The table lists density and mean nearest-neighbour distance for 9 crystals of three elements, calculated with MACE-MPA-0 in MACE 0.3.16. Mean atomic mass comes from the formula alone, not from the calculations.

| crystal | structure | density (g/cm³) | mean atomic mass (u) | mean nearest-neighbour distance (Å) |
|---|---|---|---|---|
| TiSi2N4 | I-42d | 3.5 | 23 | 1.78 |
| YScO3 | P6_3/mmc | 4.4 | 36 | 2.12 |
| CdCu3O4 | P3m1 | 6.0 | 46 | 2.00 |
| MgZn7S8 | P3m1 | 3.7 | 46 | 2.36 |
| Zr5TiO6 | P-6 | 6.6 | 50 | 2.21 |
| CuWO4 | P2/c | 7.4 | 52 | 1.90 |
| Cs4BrN | P-43m | 2.6 | 104 | 2.84 |
| InSiPb | P6_3/mmc | 7.6 | 117 | 3.09 |
| LuYTl6 | P4/mmm | 11.5 | 186 | 3.35 |

The mean nearest-neighbour distance spans 1.78 Å (TiSi2N4) to 3.35 Å (LuYTl6). In most cases a larger mean nearest-neighbour distance comes with a higher mean atomic mass. The comparison between MgZn7S8 and CuWO4 breaks the pattern. The mean nearest-neighbour distance is 2.36 Å for MgZn7S8 and 1.90 Å for CuWO4, but the mean atomic mass of MgZn7S8, 46 u, is lower than the 52 u found for CuWO4.